**Computed values for crystals that contain iron: density of states near the Fermi level, volume per atom, elastic constant C33 and bulk modulus**

This table collects the calculated density of states near the Fermi level, volume per atom, elastic constant C33 and bulk modulus of 10 crystals that contain iron. All values come from PBEsol calculations carried out in the unnamed plane-wave code.

| crystal | DOS within 0.2 eV of the Fermi level (states/eV per atom) | volume per atom (Å³) | C33 (GPa) | bulk modulus (GPa) |
|---|---|---|---|---|
| AlFe7 (I4/mmm) | 1.08 | 11.1 | 208.4 | 166.1 |
| ThFe2Si2 (I4/mmm) | 0.64 | 15.2 | 242.3 | 168.2 |
| TaFePb2O6 (P4/mmm) | 0.31 | 12.5 | 147.6 | 139.0 |
| FeCoNi (P3m1) | 1.24 | 10.7 | 395.3 | 204.9 |
| YFe2Si2 (I4/mmm) | 0.89 | 14.5 | 228.0 | 154.4 |
| FeBi2 (I4/mcm) | 0.94 | 22.2 | 128.5 | 78.0 |
| Al5FeCu4 (P4/mmm) | 0.25 | 12.5 | 170.9 | 143.3 |
| Al5Fe3 (P4/mmm) | 0.65 | 12.2 | 219.9 | 162.3 |
| Fe6AuPt (P4/mmm) | 1.00 | 12.6 | 243.0 | 193.2 |
| Fe4Co3Rh (P4/mmm) | 0.81 | 11.5 | 281.9 | 219.8 |

- There is a general tendency for a higher bulk modulus to be accompanied by a higher elastic constant C33.
- The tendency does not hold for AlFe7 and YFe2Si2. Here the crystal with the higher bulk modulus, AlFe7 (166.1 GPa against 154.4 GPa), has the lower elastic constant C33 (208.4 GPa against 228.0 GPa).
- The highest elastic constant C33 in the table belongs to FeCoNi, at 395.3 GPa, and the lowest to FeBi2, at 128.5 GPa.